We calculated the minimum direct gaps of 9 crystals of three elements with RPBE, using Quantum ESPRESSO 7.5. The results are shown in the table below. These calculations did not relax the structures themselves. The structures had already been relaxed with PBEsol. The column with the mean atomic mass is different from the others, because it depends only on the formula and not on any calculation.

| crystal | structure | mean atomic mass (u) | minimum direct gap (eV) |
|---|---|---|---|
| BaSrF4 | P4/nmm | 50 | 7.274 |
| YGa3N4 | P-43m | 44 | 2.027 |
| LiGaS2 | R-3m | 35 | 1.711 |
| ZnPbS2 | Cm | 84 | 1.682 |
| AlIn2P3 | P3m1 | 58 | 1.341 |
| CaCd2P2 | P-3m1 | 65 | 1.056 |
| ZrSO | I-4m2 | 46 | 0.863 |
| Mg2N2O7 | C2/m | 17 | 0.509 |
| InAlSb2 | P3m1 | 96 | 0.504 |

If we compare the mean atomic mass with the minimum direct gap, no clear pattern appears. Knowing one of them here does not tell us much about the other. The minimum direct gap spans a range from 0.504 eV for InAlSb2 up to 7.274 eV for BaSrF4. These are the smallest and largest values in the table.